# Crystals of three elements: volume per atom and density

For 13 crystals of three elements, the volume per atom and density were calculated with PBE using VASP, and the results are collected in the following table. The mean atomic mass is derived from the composition given by the formula, not from any calculation.

```
crystal           structure  mean atomic mass (u)  volume per atom (Å³)  density (g/cm³)
InWTe3                  R32                 136.3                  30.4            7.432
SmTa3Cl2               P4mm                 127.4                  22.8            9.287
HgPI3      cubic perovskite                 122.5                  34.9            5.830
TaCuSe3                P4mm                  96.3                  22.5            7.112
ZnSn4N                P-6m2                  92.4                  22.4            6.835
Ta2AlN2                Cmmm                  83.4                  15.5            8.938
Sn2TeO2               P-6m2                  79.4                  23.2            5.674
Mg5CdSe6                 P1                  59.0                  27.4            3.574
TiIrSi4              P4/mmm                  58.7                  15.8            6.193
Zr2ZnN2               P-3m1                  55.2                  16.6            5.525
Co3Ru2Si5            P4/mmm                  51.9                  11.6            7.455
ScGa3N2              P6/mmm                  47.0                  13.5            5.801
LiSi2B3                R-3m                  15.9                  12.2            2.176
```

The volume per atom and the mean atomic mass tend to rise together: most crystals with a larger volume per atom also have a higher mean atomic mass. A case that does not fit is that of Mg5CdSe6 and TaCuSe3. The volume per atom is 27.4 Å³ for Mg5CdSe6 and 22.5 Å³ for TaCuSe3, and the mean atomic mass is 59.0 u and 96.3 u, so the crystal with the larger volume per atom here has the lower mean atomic mass. Grouping the table shows a difference in volume per atom: a mean of 13.2 Å³ for the 3 crystals that contain silicon, and 22.9 Å³ for the rest. The values of volume per atom span the interval between Co3Ru2Si5, at 11.6 Å³, and HgPI3, at 34.9 Å³.